Below are 16 crystals that contain niobium. For each, the density of states near the Fermi level, density and volume per atom were calculated with PBE, using VASP 6.6.1.

```
crystal     structure  DOS within 0.2 eV of the Fermi level (states/eV per atom)  density (g/cm³)  volume per atom (Å³)
NbAu3Te2S2       Cmm2                                                        0.3              7.8                26.725
TaNbCo6         P-6m2                                                        1.0             10.9                11.966
TaNbP2           C2/m                                                        0.6              8.4                16.606
Sr2NbFeO6      P4/mmm                                                        0.3              5.5                12.791
Nb2V3Mo3         Pmm2                                                        1.0              8.4                15.473
TiNb2Mo5           Cm                                                        0.7              9.1                16.305
TaNbCo4         F-43m                                                        1.5             11.2                12.640
NbW2Mo2          Fmmm                                                        0.5             13.3                16.337
ZrNbO4         P4/mmm                                                        0.8              6.4                10.789
Nb2CuIr          Pmm2                                                        0.9             11.6                15.805
NbMn             R-3m                                                        1.0              8.2                14.913
Ta3NbC4          Cmmm                                                        0.3             12.6                11.240
Hf3NbN4        P4/mmm                                                        0.3             12.4                11.466
HfNbC2           R-3m                                                        0.3             10.4                11.844
Nb6SnPb          Pm-3                                                        1.4              9.6                19.054
HfNb3C2N2       P-6m2                                                        0.3              9.4                11.209
```

Of all entries, NbW2Mo2 has the highest density (13.3 g/cm³). At the other end stands Sr2NbFeO6, with 5.5 g/cm³. Knowing the volume per atom of a crystal in this table does not tell us much about its density. In what follows, density is the mean atomic mass over the volume per atom. The units are u and Å³. The conversion factor to g/cm³ is 1.6605.